The ionisation energy, electron affinity and minimum direct gap reported here for 9 films that contain yttrium are calculated values. They were obtained with VASP 6.6.1, using LAK. Prior to these calculations, all structures had been relaxed with PBEsol.

```json
[
  {"crystal": "YScIn2N4(010)", "crystal structure": "–", "film": "9 Å, Y at the surface", "ionisation energy (eV)": 3.592, "electron affinity (eV)": 1.9, "minimum direct gap (eV)": 2.19},
  {"crystal": "YInN2(001)", "crystal structure": "I4_1/amd", "film": "11.6 Å", "ionisation energy (eV)": 3.857, "electron affinity (eV)": 3.4, "minimum direct gap (eV)": 0.74},
  {"crystal": "YAl2N3(110)", "crystal structure": "Cmc2_1", "film": "15.0 Å", "ionisation energy (eV)": 3.932, "electron affinity (eV)": 1.6, "minimum direct gap (eV)": 2.35},
  {"crystal": "YSc4N5(110)", "crystal structure": "I4/m", "film": "15.3 Å", "ionisation energy (eV)": 4.173, "electron affinity (eV)": 3.4, "minimum direct gap (eV)": 0.88},
  {"crystal": "LaYO3(11-20)", "crystal structure": "P3m1", "film": "7.6 Å", "ionisation energy (eV)": 4.425, "electron affinity (eV)": 1.2, "minimum direct gap (eV)": 3.49},
  {"crystal": "YHSe(11-20)", "crystal structure": "P-6m2", "film": "5.7 Å", "ionisation energy (eV)": 4.630, "electron affinity (eV)": 3.0, "minimum direct gap (eV)": 1.58},
  {"crystal": "Na2YBiS4(11-20)", "crystal structure": "–", "film": "8 Å, Y at the surface", "ionisation energy (eV)": 5.305, "electron affinity (eV)": 2.2, "minimum direct gap (eV)": 3.27},
  {"crystal": "Y2ScAlO6(11-20)", "crystal structure": "P-6m2", "film": "3.5 Å", "ionisation energy (eV)": 6.213, "electron affinity (eV)": 2.3, "minimum direct gap (eV)": 3.99},
  {"crystal": "YOF(0001)", "crystal structure": "R-3m", "film": "18.8 Å", "ionisation energy (eV)": 6.715, "electron affinity (eV)": 1.4, "minimum direct gap (eV)": 5.40}
]
```

The largest minimum direct gap in the table is found for YOF(0001), at 5.40 eV, and the smallest for YInN2(001), at 0.74 eV. The electron affinities and minimum direct gaps in the table are broadly anticorrelated: crystals with a larger electron affinity mostly show a smaller minimum direct gap. Counter to this tendency, the minimum direct gap of Y2ScAlO6(11-20) (3.99 eV) is larger than that of YAl2N3(110) (2.35 eV), even though the electron affinity of Y2ScAlO6(11-20) is larger (2.3 eV vs 1.6 eV). When the crystals are divided according to whether they contain oxygen, the mean minimum direct gap is 4.29 eV for the 3 that do and 1.83 eV for those that do not.